Calculated distance to the site's neighbours and change in volume per atom of tellurium-doped crystals

For each of 7 tellurium-doped crystals, the table shows the distance to the site's neighbours and change in volume per atom. These are calculated values (r2SCAN, the unnamed code).

| crystal | crystal structure | defect | mean distance to neighbours (Å) | change in volume (%) |
|---|---|---|---|---|
| AgCSN | C2/c | Te-doped, cell of 32 atoms | 2.0270 | 3.070 |
| Zr2S | CdI2 type | Te-doped, cell of 27 atoms | 2.7570 | 2.695 |
| In4CdSb4S | R3m | Te-doped, cell of 30 atoms | 2.9260 | 0.918 |
| RbGaSbH | P3m1 | Te-doped, cell of 36 atoms | 2.7960 | 1.199 |
| MgSe | rock salt | Te-doped, cell of 54 atoms | 2.8497 | 1.077 |
| In8As5N3 | I-4m2 | Te-doped, cell of 32 atoms | 2.7838 | 1.854 |
| MgO2 | Pa-3 | Te-doped, cell of 48 atoms | 2.1646 | 3.479 |

Of all entries, Te-doped In4CdSb4S has the largest distance to the site's neighbours (2.9260 Å) and Te-doped AgCSN the smallest distance to the site's neighbours (2.0270 Å). Crystals with a larger distance to the site's neighbours tend to have a smaller change in volume per atom. Compare Te-doped MgO2 and Te-doped AgCSN. The distance to the site's neighbours is 2.1646 Å for Te-doped MgO2 and 2.0270 Å for Te-doped AgCSN, so Te-doped MgO2 has the larger distance to the site's neighbours. Still, its change in volume per atom of 3.479 % is larger than the 3.070 % of Te-doped AgCSN.